Calculated lattice parameter a and density of crystals of space group P3m1 that contain sulfur

This table holds calculated lattice parameter a and density for 10 crystals of space group P3m1 that contain sulfur. The method is rev-vdW-DF2, and the program is VASP. The mean atomic mass is not a calculated result. It follows from the formula.

```json
[
  {"crystal": "CrSbS3", "a (Å)": 3.782, "density (g/cm³)": 3.979, "mean atomic mass (u)": 54.0},
  {"crystal": "ScGe2BiS5", "a (Å)": 3.842, "density (g/cm³)": 4.718, "mean atomic mass (u)": 62.2},
  {"crystal": "MoSbS3", "a (Å)": 3.957, "density (g/cm³)": 4.959, "mean atomic mass (u)": 62.8},
  {"crystal": "Fe3Cu3Se5S", "a (Å)": 3.826, "density (g/cm³)": 5.671, "mean atomic mass (u)": 65.4},
  {"crystal": "WSbS3", "a (Å)": 3.690, "density (g/cm³)": 5.982, "mean atomic mass (u)": 80.4},
  {"crystal": "VWSe2S2", "a (Å)": 3.248, "density (g/cm³)": 6.766, "mean atomic mass (u)": 76.1},
  {"crystal": "Mo4Te6SeS", "a (Å)": 3.457, "density (g/cm³)": 7.368, "mean atomic mass (u)": 105.0},
  {"crystal": "Ta2Mo2Se7S", "a (Å)": 3.362, "density (g/cm³)": 7.508, "mean atomic mass (u)": 94.9},
  {"crystal": "RePbSe2S2", "a (Å)": 3.656, "density (g/cm³)": 7.616, "mean atomic mass (u)": 102.6},
  {"crystal": "TaMoTe3S", "a (Å)": 3.510, "density (g/cm³)": 7.895, "mean atomic mass (u)": 115.3}
]
```

Crystals with a larger lattice parameter a mostly have a lower density. RePbSe2S2 and VWSe2S2 break the pattern. The lattice parameter a of RePbSe2S2 is larger (3.656 Å against 3.248 Å), but its density is higher (7.616 g/cm³ against 6.766 g/cm³). The lattice parameter a is largest for MoSbS3, at 3.957 Å, and smallest for VWSe2S2, at 3.248 Å.